### Drude plasma energy, formation energy and product of resistivity and mean free path in crystals of two elements

I ran PBEsol calculations in Quantum ESPRESSO on 7 crystals of two elements to get their Drude plasma energy, formation energy and product of resistivity and mean free path. The table gives the results.

| crystal | structure | Drude plasma energy (eV) | formation energy (eV/atom) | resistivity × mean free path (×10⁻¹⁶ Ω m²) |
|---|---|---|---|---|
| AlTc2 | I4/mmm | 4.93 | -0.3978 | 10.5 |
| CrFe | CsCl type | 5.72 | 0.1883 | 5.0 |
| NiCu2 | I4/mmm | 6.34 | 0.0171 | 6.7 |
| YS | rock salt | 6.96 | -2.1559 | 9.7 |
| Ir2N | antifluorite | 7.00 | 1.3996 | 6.7 |
| Ag3Pt | Cu3Au type | 7.09 | 0.0179 | 9.5 |
| ScPt | CsCl type | 7.34 | -1.2005 | 7.1 |

The formation energy ranges from -2.1559 eV/atom for YS to 1.3996 eV/atom for Ir2N. Crystals with a higher formation energy mostly have a smaller product of resistivity and mean free path, though not without exceptions. Compare AlTc2 with YS: the first has the higher formation energy (-0.3978 eV/atom against -2.1559 eV/atom) and still the larger product of resistivity and mean free path (10.5 ×10⁻¹⁶ Ω m² against 9.7 ×10⁻¹⁶ Ω m²).